This memo covers 11 crystals of space group I-42d. For each one the table gives minimum optical phonon frequency, transverse speed of sound and elastic constant C13, as calculated with PET-OMAD-S in UPET.

\begin{tabular}{lrrr}
\hline
crystal & min. optical phonon at Γ (cm⁻¹) & transverse speed of sound (km/s) & C13 (GPa) \\
\hline
MgHgTe2 & 12.74 & 1.182 & 34.0 \\
Cd2TeSe & 35.03 & 1.524 & 40.3 \\
LiGaTe2 & 42.22 & 1.565 & 25.2 \\
TlCuSe2 & 44.70 & 1.600 & 49.0 \\
GaCuTe2 & 50.02 & 1.933 & 44.0 \\
GaCuSe2 & 59.93 & 2.209 & 55.9 \\
MgCdO2 & 94.63 & 2.464 & 98.5 \\
Ga2SbP & 68.22 & 2.699 & 47.4 \\
GaCuS2 & 78.09 & 2.758 & 70.0 \\
CuAsN2 & 90.23 & 3.203 & 127.7 \\
NaPN2 & 150.47 & 5.267 & 102.8 \\
\hline
\end{tabular}

Sorting by transverse speed of sound mostly sorts by minimum optical phonon frequency as well: crystals with a higher transverse speed of sound generally show a higher minimum optical phonon frequency. GaCuS2 and MgCdO2 are a case where it does not hold. GaCuS2 has 2.758 km/s for transverse speed of sound and MgCdO2 has 2.464 km/s, yet the minimum optical phonon frequency of GaCuS2 is lower, at 78.09 cm⁻¹ against 94.63 cm⁻¹.

The highest minimum optical phonon frequency in the table belongs to NaPN2, at 150.47 cm⁻¹, and the lowest to MgHgTe2, at 12.74 cm⁻¹. In GaCuS2 78.09 cm⁻¹, GaCuSe2 59.93 cm⁻¹, GaCuTe2 50.02 cm⁻¹, where only one element changes down a group, the minimum optical phonon frequency decreases step by step.